Listed here are the band gap and electron affinity of 9 films with (11-20) faces, each value calculated with PBE+D3(BJ) in VASP 6.6.1. For the structures I relied on a prior relaxation with LDA.

| crystal | crystal structure | film | band gap (eV) | electron affinity (eV) |
|---|---|---|---|---|
| MgSiO3(11-20) | R-3 | 9.4 Å | 3.8 | 2.86 |
| TlBiTeSe(11-20) | R3m | 8.7 Å | 0.8 | 3.69 |
| Al4C3(11-20) | R-3m | 8.3 Å | 1.0 | 3.76 |
| GaAlP2(11-20) | P3m1 | 7.6 Å | 1.8 | 3.84 |
| Mg2ZnCdO4(11-20) | P3m1 | 8.2 Å | 1.7 | 3.84 |
| In2SbAs(11-20) | R3m | 8.8 Å | 0.8 | 3.86 |
| GaAuTe2(11-20) | P3m1 | 8.8 Å | 0.8 | 4.17 |
| GaBSbAs(11-20) | R3m | 7.6 Å | 0.5 | 4.29 |
| InBP2(11-20) | R3m | 7.2 Å | 0.6 | 4.41 |

The band gap of MgSiO3(11-20), 3.8 eV, is the largest in the table, and that of GaBSbAs(11-20), 0.5 eV, is the smallest. The electron affinity and the band gap tend to move in opposite directions, with some exceptions. The tendency does not hold for GaAlP2(11-20) and TlBiTeSe(11-20). The electron affinity of GaAlP2(11-20) is larger (3.84 eV against 3.69 eV), but its band gap (1.8 eV) is larger than that of TlBiTeSe(11-20) (0.8 eV).